### Table of maximum gap near the Fermi level and maximum atomic spin moment for point defects in crystals that contain silicon

For 8 point defects in crystals that contain silicon, the maximum gap near the Fermi level and maximum atomic spin moment were calculated with mBJ in VASP and collected in the table below. The crystal structures had been relaxed with PBEsol before these calculations.

\begin{tabular}{lrrrr}
\hline
crystal & crystal structure & defect & max. gap near the Fermi level (eV) & max. spin moment of an atom (μB) \\
\hline
ZrSiC2 & R3m & B-doped, +3.6\% biaxial strain in the (0001) plane, cell of 28 atoms & 0.93 & 0.318 \\
Si3N4 & P31c & O-doped, cell of 28 atoms & 2.49 & 0.332 \\
Mg2SiO4 & spinel & Sb-doped, cell of 28 atoms & 2.83 & 0.213 \\
SiC & wurtzite & In-doped, cell of 36 atoms & 2.85 & 0.125 \\
SiGeO4 & Cmmm & Si vacancy, cell of 23 atoms & 2.96 & 0.590 \\
Si3Ge3N8 & C2 & In-doped, cell of 28 atoms & 3.17 & 0.216 \\
MgSiO3 & C2/m & Mg vacancy, cell of 29 atoms & 4.63 & 0.694 \\
Mg2SiGeO6 & R3 & Mg-on-Ge antisite, cell of 40 atoms & 5.86 & 0.258 \\
\hline
\end{tabular}

The maximum atomic spin moment was largest for the Mg vacancy in MgSiO3 and smallest for In-doped SiC, with values of 0.694 μB and 0.125 μB. The maximum atomic spin moment and the maximum gap near the Fermi level showed no clear relation in this table. The 4 crystals that contain oxygen averaged 0.439 μB in maximum atomic spin moment, while all other crystals averaged 0.248 μB.